**Table of elastic constant C13 and shear modulus: crystals that contain barium**

Calculated with SevenNet-0 in SevenNet, the elastic constant C13 and shear modulus of 13 crystals that contain barium are collected in the table below.

```
crystal              C13 (GPa)  shear modulus (GPa)
BaGa5 (P6/mmm)            30.6                 3.60
Ba3Y2O5F2 (I4/mmm)        52.3                37.18
Ba2TiRuO6 (P4/mmm)       110.5                74.94
Ba2TiPbO6 (P4mm)          57.0                61.56
BaTiTe3 (P6_3/mmc)        22.8                 3.31
BaAlGaH2O3 (P-62c)        47.2                31.74
Ba3Hf2TaO9 (P4/mmm)       93.3                85.00
BaLaAlO4 (I4mm)           89.4                57.99
Ba3Sc2HfO9 (P-3m1)        87.2                61.62
BaSn2PbO6 (P4/mmm)        84.3                78.02
BaCuO3 (P6_3/mmc)         41.1                19.81
BaSrPb2O6 (P4/mmm)        44.5                41.98
BaCaF4 (R-3m)             45.4                20.63
```

Crystals with a higher elastic constant C13 mostly have a higher shear modulus as well. The tendency fails for BaAlGaH2O3 and BaSrPb2O6. Although BaAlGaH2O3 has the higher elastic constant C13, 47.2 GPa against 44.5 GPa, its shear modulus of 31.74 GPa is lower than the 41.98 GPa of BaSrPb2O6.